Lattice parameter a and density of crystals of space group P4mm that contain oxygen

This table collects calculated lattice parameter a and density for 16 crystals of space group P4mm that contain oxygen, obtained with PBE+U in SIESTA 5.4.2.

| crystal | a (Å) | density (g/cm³) |
|---|---|---|
| Ba2TiSnO6 | 5.8154 | 6.3 |
| CrWO6 | 5.1309 | 4.9 |
| Ba2HfTiO6 | 5.8156 | 7.0 |
| SrTi2SnO6 | 3.9672 | 5.3 |
| ZrTiPb2O6 | 5.7288 | 7.6 |
| Ba2ZrTiO6 | 5.8319 | 5.9 |
| HfTiPb2O6 | 5.7444 | 8.8 |
| CuPb2H4Cl2O4 | 5.9647 | 5.2 |
| CuPb2H4Br2O4 | 6.0357 | 5.5 |
| WTeO6 | 5.4628 | 5.8 |
| Ba2TiPbO6 | 5.9051 | 6.8 |
| PbTiO3 | 3.9953 | 7.8 |
| BaTiO3 | 4.0427 | 5.8 |
| CuPb2H4BrClO4 | 5.9946 | 5.3 |
| TiSnPb2O6 | 5.7060 | 8.0 |
| WMoO6 | 5.3414 | 5.4 |

The largest lattice parameter a in the table belongs to CuPb2H4Br2O4, at 6.0357 Å, and the smallest to SrTi2SnO6, at 3.9672 Å. Sorting by the lattice parameter a gives no clear order in the density. With a lattice parameter a of 5.9647 Å, CuPb2H4Cl2O4 is close to Ba2TiPbO6 at 5.9051 Å. The density of CuPb2H4Cl2O4, 5.2 g/cm³, differs clearly from the 6.8 g/cm³ of Ba2TiPbO6. A calculated result does not prove that a crystal can be made. Some of the crystals in this set exist only on paper.